Values: band gaps of 8 crystals that contain oxygen, obtained from r2SCAN+rVV10 calculations run in VASP 6.6.1. The geometries come from an earlier relaxation with PBEsol. No calculation is needed for the mean atomic mass: the formula gives it.

```
crystal	structure	mean atomic mass (u)	band gap (eV)
VSiO4	I4_1md	23.8	1.09
Ca2TiFeO6	P4/mmm	28.0	0.00
NbVO4	P-42_1m	34.6	0.00
NdAlO3	cubic perovskite	43.8	0.00
Hf2TiVO8	Cm	48.6	0.97
ZrHf2TiO8	P1	52.0	3.32
LuNbO4	P2/c	55.3	3.76
Lu2O3	P-3m1	79.6	5.00
```

For the 3 crystals that contain vanadium, the band gap averages 0.69 eV. For the others it averages 2.42 eV. In most pairs of crystals, the one with the higher mean atomic mass also has the larger band gap. NdAlO3 goes against this: its mean atomic mass is higher than that of VSiO4 (43.8 u against 23.8 u), yet its band gap is smaller (0.00 eV against 1.09 eV).